For 8 crystals of space group P31m that contain carbon, the mean nearest-neighbour distance and formation energy were calculated with PET-OMat-S, using UPET, and are listed below. The calculations do not determine the mean atomic mass, which the formula gives.

```
crystal	mean nearest-neighbour distance (Å)	mean atomic mass (u)	formation energy (eV/atom)
Hf5NbC3	2.248	113.5	-0.66
TiSi5C6	1.901	21.7	-0.18
Ta2WMo3C3N3	2.173	76.0	-0.35
Ta4CN	2.172	125.0	-0.78
TaSi5C6	1.909	32.8	-0.08
HfTa2Si9C12	1.933	39.1	-0.09
Zn3SiGe2C3S3	2.071	41.8	-0.03
Si5C	2.102	25.4	0.16
```

Hf5NbC3 shows the largest mean nearest-neighbour distance in the table, 2.248 Å. The smallest mean nearest-neighbour distance, 1.901 Å, belongs to TiSi5C6. In most cases, a larger mean nearest-neighbour distance goes with a higher mean atomic mass. Si5C and HfTa2Si9C12 depart from this tendency. The mean nearest-neighbour distance of Si5C is larger (2.102 Å against 1.933 Å), but its mean atomic mass is lower (25.4 u against 39.1 u). A similar mean nearest-neighbour distance does not imply a similar mean atomic mass: Ta2WMo3C3N3 has 2.173 Å and 76.0 u, Ta4CN has 2.172 Å and 125.0 u.